Crystals that contain phosphorus: computed band gaps

We calculate the band gaps of 17 crystals that contain phosphorus with HSE06@PBE, using GPAW 26.7.0, and collect the results in the table below. We first relax all structures with r2SCAN and then run the calculations on them. Unlike the other columns, the mean atomic mass results from the formula alone.

| crystal | structure | mean atomic mass (u) | band gap (eV) |
|---|---|---|---|
| RuP2 | Pnnm | 54 | 1.0 |
| Ga5P4N | Imm2 | 49 | 1.0 |
| Na4ZnAsP | R3m | 38 | 1.3 |
| Ga4In2Sb3AsP2 | P1 | 84 | 0.7 |
| Ca2PH3O6 | P-62m | 18 | 3.4 |
| B3AsP2 | Imm2 | 28 | 1.8 |
| Al5AsP4 | Imm2 | 33 | 2.1 |
| P2S5 | Fdd2 | 32 | 2.5 |
| CdP4 | P4_12_12 | 47 | 1.7 |
| AlP | zinc blende | 29 | 2.3 |
| In5AsP4 | Cm | 77 | 1.0 |
| Al2GaAs2P | Imm2 | 51 | 2.1 |
| AlGa3P4 | P3m1 | 45 | 2.2 |
| Al8In2Sb5P5 | Cm | 60 | 1.1 |
| Al4GaP5 | Imm2 | 33 | 2.3 |
| Al8In2Sb2As3P5 | Cm | 53 | 1.1 |
| Sr3P4 | Fdd2 | 55 | 1.5 |

Crystals with a larger band gap mostly have a lower mean atomic mass. Al2GaAs2P departs from this tendency. Its band gap is larger than that of Na4ZnAsP (2.1 eV against 1.3 eV), but its mean atomic mass is higher (51 u against 38 u).

For the 4 crystals that contain indium, the mean band gap is 1.0 eV, compared with 1.9 eV for the rest. The band gap is largest for Ca2PH3O6, at 3.4 eV, and smallest for Ga4In2Sb3AsP2, at 0.7 eV.